Comparing crystals that contain selenium by bulk modulus, elastic constant C11 and shear modulus

The table below lists the bulk modulus, elastic constant C11 and shear modulus of 8 crystals that contain selenium. All values were calculated with PBE in ABINIT.

| crystal | structure | bulk modulus (GPa) | C11 (GPa) | shear modulus (GPa) |
|---|---|---|---|---|
| CdSe | wurtzite | 44.2 | 65 | 15 |
| ScSnSe2I | I-4m2 | 36.9 | 48 | 12 |
| SnSe | rock salt | 48.7 | 124 | 29 |
| GeSe | rock salt | 57.7 | 158 | 44 |
| BeSe | zinc blende | 75.0 | 127 | 54 |
| BaSe | rock salt | 35.7 | 81 | 21 |
| MgSe | zinc blende | 44.5 | 57 | 16 |
| CdSe | rock salt | 60.6 | 103 | 27 |

As a general tendency, the shear modulus and the bulk modulus rise together: crystals whose shear modulus is higher usually have a higher bulk modulus. CdSe (wurtzite) and BaSe are one counterexample. The shear modulus of BaSe (21 GPa) is higher than that of CdSe (wurtzite) (15 GPa), but the bulk modulus of BaSe (35.7 GPa) is lower than that of CdSe (wurtzite) (44.2 GPa). The bulk modulus ranges from 35.7 GPa for BaSe to 75.0 GPa for BeSe.